# Computed values: minimum direct gaps of crystals of three elements

This table holds calculated minimum direct gaps for 10 crystals of three elements. The method was vdW-DF-C09, run in SIESTA. Before these calculations, the structures had been relaxed with r2SCAN. The mean atomic mass is not a calculated result. It follows from the formula.

```
crystal    structure  mean atomic mass (u)  minimum direct gap (eV)
Lu2CdS4       spinel                 84.37                    0.902
Rb2Pd3Se4       Fddd                 89.56                    1.004
BaMg2As2      I4/mmm                 67.16                    1.162
BaMg2P2       I4/mmm                 49.58                    1.294
TaAlO4        I4_1md                 45.32                    2.473
Cs2PtF6        Fm-3m                 63.88                    2.738
HfSnO4          Pnc2                 60.20                    2.890
SrHfO3          Pnma                 62.82                    4.168
Y2HfO5          Cmcm                 54.54                    4.361
Mg3Hf2O7      Cmc2_1                 45.16                    4.523
```

The minimum direct gap tends to fall as the mean atomic mass rises. It is mostly smaller where the mean atomic mass is higher. Check SrHfO3 and BaMg2P2 for yourself. SrHfO3 has the higher mean atomic mass (62.82 u, against 49.58 u for BaMg2P2), yet its minimum direct gap (4.168 eV) is larger than that of BaMg2P2 (1.294 eV). HfSnO4 and TaAlO4 form another exception. HfSnO4 has the higher mean atomic mass, 60.20 u against 45.32 u. Its minimum direct gap is nonetheless larger, 2.890 eV against 2.473 eV. TaAlO4 and Mg3Hf2O7 have nearly the same mean atomic mass, 45.32 u and 45.16 u. Their minimum direct gap differs clearly, 2.473 eV against 4.523 eV. Averaged over the 4 crystals that contain hafnium, the minimum direct gap is 3.986 eV. Averaged over the others, it is 1.595 eV.